# Calculated maximum atomic spin moment and density of states near the Fermi level for point defects in crystals that contain cobalt

For 12 point defects in crystals that contain cobalt, maximum atomic spin moment and density of states near the Fermi level as calculated with r2SCAN using VASP.

| crystal | crystal structure | defect | max. spin moment of an atom (μB) | DOS within 0.4 eV of the Fermi level (states/eV per atom) |
|---|---|---|---|---|
| Mn2GaCo | F-43m | Ge-doped, cell of 32 atoms | 3.7 | 0.4 |
| MnCo | CsCl type | Pt-doped, cell of 32 atoms | 3.2 | 0.8 |
| CoRu | P3m1 | 25% Fe | 2.8 | 1.1 |
| BaCo2Ge2 | I4/mmm | 25% Zn | 1.3 | 0.6 |
| Co3Mo | P6_3/mmc | W-doped, cell of 24 atoms | 0.8 | 0.7 |
| LaCoO3 | R-3c | Sn-doped, cell of 40 atoms | 2.8 | 0.2 |
| Co9Ge4B2 | I-42m | H interstitial, cell of 31 atoms | 1.0 | 0.5 |
| Co3Cu3Pt2 | P-4m2 | 25% Ag | 2.1 | 0.8 |
| CoNi3 | Cmmm | Ni vacancy (next to 2 Co and 10 Ni), cell of 31 atoms | 2.0 | 1.0 |
| TaCo4Ir | F-43m | Ir vacancy, cell of 23 atoms | 1.8 | 1.0 |
| NbAlCo2 | Heusler | Ga-doped, cell of 32 atoms | 1.2 | 0.2 |
| CaCo2P2 | I4/mmm | P-on-Co antisite, cell of 25 atoms | 0.8 | 0.4 |

Between maximum atomic spin moment and density of states near the Fermi level there is no clear trend in these data.